Each row is one of 8 films with (110) faces, and the columns give the density of states near the Fermi level and work function. The numbers are calculated, using PBE as implemented in Quantum ESPRESSO. One thing to keep in mind is that the structures were relaxed with PBEsol before these calculations were done.

<table>
<tr><th>crystal</th><th>crystal structure</th><th>film</th><th>DOS within 0.2 eV of the Fermi level (states/eV per atom)</th><th>work function (eV)</th></tr>
<tr><td>Au(110)</td><td>bcc</td><td>11.5 Å</td><td>0.31</td><td>5.1</td></tr>
<tr><td>AlIr(110)</td><td>CsCl type</td><td>10.6 Å</td><td>0.36</td><td>5.0</td></tr>
<tr><td>Rh3Te4(110)</td><td>C2/m</td><td>7.6 Å</td><td>0.60</td><td>4.7</td></tr>
<tr><td>MgAu(110)</td><td>CsCl type</td><td>11.5 Å</td><td>0.35</td><td>4.1</td></tr>
<tr><td>ScAg(110)</td><td>CsCl type</td><td>14.4 Å</td><td>1.01</td><td>3.6</td></tr>
<tr><td>Ta2VC3(110)</td><td>I4/mmm</td><td>6.5 Å</td><td>0.52</td><td>3.6</td></tr>
<tr><td>Ti(110)</td><td>fcc</td><td>10.0 Å</td><td>1.60</td><td>3.4</td></tr>
<tr><td>LaIrP(110)</td><td>I4_1md</td><td>4.4 Å</td><td>0.58</td><td>2.9</td></tr>
</table>

Of all the crystals here, Au(110) has the largest work function, at 5.1 eV, and LaIrP(110) has the smallest, at 2.9 eV. The work function and the density of states near the Fermi level mostly pull in opposite directions here. Where the work function is larger, the density of states near the Fermi level is usually lower. Not every pair fits. For Rh3Te4(110) the work function is 4.7 eV and for Ta2VC3(110) it is 3.6 eV, so Rh3Te4(110) is ahead there. Its density of states near the Fermi level, however, is higher: 0.60 states/eV per atom for Rh3Te4(110), 0.52 states/eV per atom for Ta2VC3(110). Comparing ScAg(110) with LaIrP(110) likewise goes against the trend. With 3.6 eV, ScAg(110) has a larger work function than LaIrP(110) at 2.9 eV, but ScAg(110) ends up with a density of states near the Fermi level of 1.01 states/eV per atom, which is higher than the 0.58 states/eV per atom we get for LaIrP(110).